The table lists minimum optical phonon frequency, elastic constant C12 and Young's modulus for 14 crystals that contain platinum, calculated with PET-OMat-S in UPET 0.3.1.

| crystal | structure | min. optical phonon at Γ (cm⁻¹) | C12 (GPa) | Young's modulus (GPa) |
|---|---|---|---|---|
| Zr2CuPt | P4/mmm | 76 | 128.48 | 75 |
| Al2CuPt | P4mm | 85 | 72.97 | 81 |
| NiPtSi | I-4m2 | 197 | 134.51 | 112 |
| Co2NiPtSi8 | R3m | 54 | 108.75 | 128 |
| Ni2Pt2Si3Ge | P4mm | 69 | 139.19 | 133 |
| Ni3Pt3Si2Ge | P-6 | 79 | 161.03 | 149 |
| LuZrPt4 | F-43m | −57 | 146.59 | 181 |
| Mn3Fe3Pt2 | P-4m2 | 92 | 92.68 | 181 |
| Ti2CrPt | Heusler | 191 | 126.63 | 197 |
| Al3CuPtRh3 | P4mm | 78 | 166.61 | 209 |
| Fe5Ni3Pt2 | P4/mmm | 58 | 47.87 | 248 |
| MnFe3Pt2 | P4/mmm | 81 | 116.56 | 302 |
| Ni3Pt2Ru3 | P4mm | 109 | 173.03 | 314 |
| PtRu5 | P-6m2 | 69 | 182.17 | 362 |

The minimum optical phonon frequency ranges from −57 cm⁻¹ for LuZrPt4 to 197 cm⁻¹ for NiPtSi. In this table, elastic constant C12 and minimum optical phonon frequency show no clear relation to each other. Although the elastic constant C12 of Zr2CuPt (128.48 GPa) is close to that of Ti2CrPt (126.63 GPa), the two differ noticeably in minimum optical phonon frequency, with 76 cm⁻¹ against 191 cm⁻¹. A negative entry in the phonon frequency table marks an imaginary mode. Where such a mode appears, the structure is not stable in this form.